## Crystals of space group P4/mmm that contain rhodium and their density and mean nearest-neighbour distance

The table lists the density and mean nearest-neighbour distance of 15 crystals of space group P4/mmm that contain rhodium, calculated with LDA in GPAW. The column for mean atomic mass is derived from the formula, not from the calculations.

```
crystal     mean atomic mass (u)  density (g/cm³)  mean nearest-neighbour distance (Å)
PtRh                         149            17.67                                 2.71
NbRhIr2                      145            16.97                                 2.72
CoRh                          81            11.63                                 2.52
Al2RhIr                       87            11.13                                 2.56
NbAg2Rh                      103            10.92                                 2.62
NbCo2Rh                       78            10.68                                 2.58
VRh                           77             9.88                                 2.61
AlCuRh2                       74             9.79                                 2.54
NbAlRh2                       81             9.67                                 2.60
ZnAlRh2                       75             9.65                                 2.55
Mg2AuRh                       87             9.48                                 2.72
Al2CuRh                       55             7.17                                 2.55
Al4Ni2AgRh                    55             7.06                                 2.54
Al4CoRh                       45             4.89                                 2.44
TiAl5Rh                       41             4.37                                 2.55
```

A higher mean atomic mass generally goes with a larger mean nearest-neighbour distance, although not in every case. CoRh and Al2CuRh run against this tendency. CoRh has the higher mean atomic mass of the two (81 u against 55 u), yet its mean nearest-neighbour distance is smaller (2.52 Å against 2.55 Å). Another counterexample is Al2RhIr. Although its mean atomic mass (87 u) is higher than that of VRh (77 u), its mean nearest-neighbour distance (2.56 Å) is smaller than that of VRh (2.61 Å).